Films that contain nitrogen: mean nearest-neighbour distance and surface energy

I calculated the mean nearest-neighbour distance and surface energy of 13 films that contain nitrogen with PET-MAD-S 1.6, using UPET 0.3.1, and the table lists the results.

```json
[
  {"crystal": "Zr2Ti3N5(001)", "crystal structure": "C2/m", "film": "9.8 Å", "mean nearest-neighbour distance (Å)": 2.062, "surface energy (J/m²)": 2.01},
  {"crystal": "ScInN2(010)", "crystal structure": "C2/m", "film": "4.8 Å", "mean nearest-neighbour distance (Å)": 2.184, "surface energy (J/m²)": 2.56},
  {"crystal": "ZrTi5N6(100)", "crystal structure": "C2/m", "film": "6.4 Å", "mean nearest-neighbour distance (Å)": 2.100, "surface energy (J/m²)": 1.62},
  {"crystal": "ScN(110)", "crystal structure": "rock salt", "film": "9.6 Å", "mean nearest-neighbour distance (Å)": 2.112, "surface energy (J/m²)": 2.98},
  {"crystal": "InAlN2(110)", "crystal structure": "I-42d", "film": "5.0 Å", "mean nearest-neighbour distance (Å)": 1.882, "surface energy (J/m²)": 1.98},
  {"crystal": "ZnSiN2(11-20)", "crystal structure": "P3m1", "film": "4.6 Å", "mean nearest-neighbour distance (Å)": 1.745, "surface energy (J/m²)": 1.50},
  {"crystal": "Hf2TiN3(001)", "crystal structure": "Immm", "film": "4.7 Å", "mean nearest-neighbour distance (Å)": 2.157, "surface energy (J/m²)": 3.13},
  {"crystal": "NbVN2(11-20)", "crystal structure": "P-6m2", "film": "7.2 Å", "mean nearest-neighbour distance (Å)": 2.032, "surface energy (J/m²)": 3.21},
  {"crystal": "Hf4TiN5(110)", "crystal structure": "I4/mmm", "film": "6.7 Å", "mean nearest-neighbour distance (Å)": 2.166, "surface energy (J/m²)": 1.43},
  {"crystal": "Sc2InN3(001)", "crystal structure": "Immm", "film": "9.6 Å", "mean nearest-neighbour distance (Å)": 2.142, "surface energy (J/m²)": 2.80},
  {"crystal": "SrHfN2(11-20)", "crystal structure": "R-3m", "film": "4.9 Å", "mean nearest-neighbour distance (Å)": 2.263, "surface energy (J/m²)": 2.02},
  {"crystal": "Y2Sc2InN5(010)", "crystal structure": "Immm", "film": "9.3 Å", "mean nearest-neighbour distance (Å)": 2.249, "surface energy (J/m²)": 1.15},
  {"crystal": "AlInSbN(11-20)", "crystal structure": "R3m", "film": "5.9 Å", "mean nearest-neighbour distance (Å)": 2.096, "surface energy (J/m²)": 0.48}
]
```

I find the highest surface energy for NbVN2(11-20) and the lowest for AlInSbN(11-20), at 3.21 J/m² and 0.48 J/m² respectively. In this table the mean nearest-neighbour distance and the surface energy show no clear relation.